Calculated elastic constant C11, Young's modulus and elastic constant C12 of crystals that contain zirconium

The 15 crystals that contain zirconium in the following table are characterised by their elastic constant C11, Young's modulus and elastic constant C12, each value being the result of a calculation with SevenNet-0 in SevenNet 0.13.0.

| crystal | structure | C11 (GPa) | Young's modulus (GPa) | C12 (GPa) |
|---|---|---|---|---|
| SrZrNi2Sb2 | R3m | 111.8 | 66.42 | 56.05 |
| Zr6ZnCo | Pm-3 | 112.9 | 45.26 | 73.80 |
| ZrSiO4 | F-43m | 125.3 | 54.65 | 98.45 |
| ZrNiSn | P-62m | 159.1 | 69.07 | 113.89 |
| ZrHfGe2O6 | R3m | 186.5 | 99.27 | 99.78 |
| ScZrCo4 | F-43m | 188.4 | 114.67 | 125.77 |
| ZrTiInN | P-6m2 | 198.7 | 118.16 | 112.97 |
| Zr3HfS8 | I-42m | 199.2 | 52.76 | 88.64 |
| ZrRu | CsCl type | 215.2 | 77.08 | 169.12 |
| MgZrCdGeO6 | R3 | 281.5 | 195.09 | 124.66 |
| Zr2SnPbO6 | P4/mmm | 292.8 | 171.45 | 96.75 |
| Zr2TiSiO8 | I-4 | 315.1 | 132.70 | 185.17 |
| Zr2HfCN2 | P-3m1 | 387.8 | 288.64 | 171.62 |
| ZrHfTiN3 | I4mm | 441.2 | 292.35 | 277.46 |
| ZrHfTi2N4 | P4mm | 464.9 | 313.22 | 283.96 |

Of the crystals listed, ZrHfTi2N4 has the highest Young's modulus, 313.22 GPa, and Zr6ZnCo the lowest, at 45.26 GPa. A tendency can be seen between the two properties, in that a higher Young's modulus usually comes with a higher elastic constant C11. Compare ZrNiSn and Zr3HfS8. Although the Young's modulus of ZrNiSn is higher (69.07 GPa against 52.76 GPa), its elastic constant C11 (159.1 GPa) is lower than the 199.2 GPa of Zr3HfS8.

A calculation of this kind cannot decide whether a crystal can be made, and some of the crystals here exist only on paper.